Below you'll find 19 crystals of space group Pnma with their mean nearest-neighbour distance and band gap. These are calculated values. The method was LDA, run in SIESTA. The mean atomic mass is simply taken from the composition.

```
crystal   mean atomic mass (u)  mean nearest-neighbour distance (Å)  band gap (eV)
NaMgF3                      21                                2.018           7.03
Li3PO4                      14                                1.677           6.00
LiZnF3                      26                                1.922           4.41
ZnSeO3                      38                                1.855           3.30
SrCaO2                      40                                2.314           3.12
SbSBr                       78                                2.685           1.35
SnS                         75                                2.649           0.52
GeTe                       100                                2.936           0.17
NiGe                        66                                2.314           0.00
TiPdSi                      61                                2.453           0.00
PtSi                       112                                2.419           0.00
W3C                        141                                2.159           0.00
CoSi                        44                                2.243           0.00
NbP                         62                                2.473           0.00
MoP                         63                                2.439           0.00
TiCoSi                      45                                2.353           0.00
LiFeNO4                     20                                1.554           0.00
LiFePO4                     23                                1.686           0.00
LiFeAsO4                    29                                1.821           0.00
```

Crystals with a larger mean nearest-neighbour distance mostly have a higher mean atomic mass as well. It is a tendency, not a strict rule. Compare TiPdSi with W3C. TiPdSi has the larger mean nearest-neighbour distance of the two, 2.453 Å against 2.159 Å. Its mean atomic mass is still lower, 61 u against 141 u. The mean nearest-neighbour distance hardly differs between TiPdSi and PtSi (2.453 Å and 2.419 Å). The mean atomic mass does: 61 u for TiPdSi, 112 u for PtSi. The largest mean nearest-neighbour distance belongs to GeTe, with 2.936 Å. The smallest belongs to LiFeNO4, with 1.554 Å.

Band gaps calculated with LDA are usually smaller than measured ones.